## Maximum shift of a host atom, defect formation energy and density of states near the Fermi level of hydrogen interstitials

This section reports calculated values of the maximum shift of a host atom, defect formation energy and density of states near the Fermi level for 11 hydrogen interstitials. All calculations were carried out in VASP at the PBE level.

| crystal | crystal structure | defect | max. shift of a host atom (Å) | defect formation energy (eV) | DOS within 0.4 eV of the Fermi level (states/eV per atom) |
|---|---|---|---|---|---|
| Nb5Si3 | P6_3/mcm | H interstitial, cell of 33 atoms | 0.038 | -0.712 | 0.655 |
| TaNb3 | Fm-3m | H interstitial, cell of 33 atoms | 0.082 | -0.403 | 1.304 |
| Al2Co | CdI2 type | H interstitial, cell of 28 atoms | 0.038 | 0.051 | 0.599 |
| Ir3WO8 | Cmmm | H interstitial, cell of 25 atoms | 0.302 | 0.213 | 0.398 |
| CuW | P4/mmm | H interstitial, cell of 33 atoms | 0.088 | 0.262 | 0.655 |
| Al2Cu | I4/mcm | H interstitial, cell of 25 atoms | 0.292 | 0.368 | 0.315 |
| Cu2Ir | CdI2 type | H interstitial, −1.5% biaxial strain in the (0001) plane, cell of 28 atoms | 0.036 | 0.410 | 0.633 |
| LiHg | CsCl type | H interstitial, cell of 33 atoms | 0.310 | 0.599 | 0.311 |
| ZrAs | P6_3/mmc | H interstitial, cell of 33 atoms | 0.280 | 0.713 | 0.377 |
| SrN2 | I4/mmm | H interstitial, cell of 25 atoms | 0.153 | 0.762 | 0.516 |
| In | fcc | H interstitial, cell of 28 atoms | 0.124 | 0.825 | 0.457 |

- The data suggest an inverse link between maximum shift of a host atom and density of states near the Fermi level, in the sense that a lower density of states near the Fermi level is mostly found together with a larger maximum shift of a host atom.
- Against this tendency, the H interstitial in TaNb3 has a larger maximum shift of a host atom than the H interstitial in Cu2Ir (0.082 Å and 0.036 Å) but a higher density of states near the Fermi level (1.304 states/eV per atom and 0.633 states/eV per atom).
- Another case of this kind concerns the H interstitial in CuW and the H interstitial in Al2Co. The maximum shift of a host atom of the H interstitial in CuW, at 0.088 Å, is larger than the 0.038 Å found for the H interstitial in Al2Co. Nevertheless, its density of states near the Fermi level is higher, with 0.655 states/eV per atom compared with 0.599 states/eV per atom.